Using the unnamed code with PBEsol, we calculated the substitution energy, maximum gap near the Fermi level and distance to the site's neighbours for 9 cadmium-doped crystals. The table shows what came out.

\begin{tabular}{lrrrrr}
\hline
crystal & crystal structure & defect & substitution energy (eV) & max. gap near the Fermi level (eV) & mean distance to neighbours (Å) \\
\hline
CaF2 & fluorite & Cd-doped, cell of 48 atoms & 5.4 & 6.168 & 2.34 \\
ZrO2 & P4\_2/nmc & Cd-doped, cell of 48 atoms & 11.1 & 3.874 & 2.19 \\
AlAsN2O & Cc & Cd-doped, cell of 30 atoms & 6.1 & 2.719 & 2.14 \\
MgSe & zinc blende & Cd-doped, cell of 54 atoms & 1.3 & 2.400 & 2.63 \\
ScInCu2O4 & P-3m1 & Cd-doped, −1\% biaxial strain in the (0001) plane, cell of 32 atoms & 1.9 & 1.212 & 2.25 \\
Mg2InAgTe4 & I-42m & Cd-doped, cell of 40 atoms & 0.7 & 1.092 & 2.80 \\
Ga3InP4 & Amm2 & Cd-doped, cell of 32 atoms & 1.0 & 0.883 & 2.47 \\
Cu2ZnSnS4 & Pmn2\_1 & Cd-doped, cell of 32 atoms & 0.4 & 0.596 & 2.50 \\
AlAgHg2S4 & I-42m & Cd-doped, cell of 40 atoms & -0.2 & 0.418 & 2.55 \\
\hline
\end{tabular}

- As a rule of thumb for this table, the maximum gap near the Fermi level is larger in crystals whose substitution energy is higher.
- Not every pair fits. Cd-doped ZrO2 has a substitution energy of 11.1 eV and Cd-doped CaF2 one of 5.4 eV, so the substitution energy of Cd-doped ZrO2 is higher, but the maximum gap near the Fermi level of Cd-doped ZrO2 is smaller: 3.874 eV, compared with 6.168 eV for Cd-doped CaF2.
- The largest maximum gap near the Fermi level belongs to Cd-doped CaF2 (6.168 eV). The smallest maximum gap near the Fermi level belongs to Cd-doped AlAgHg2S4 (0.418 eV).
- The mean maximum gap near the Fermi level is 1.062 eV for the 3 crystals that contain indium and 2.696 eV for those that do not.

Throughout, the defects carry no charge, and the atoms added or removed are exchanged with the pure elements.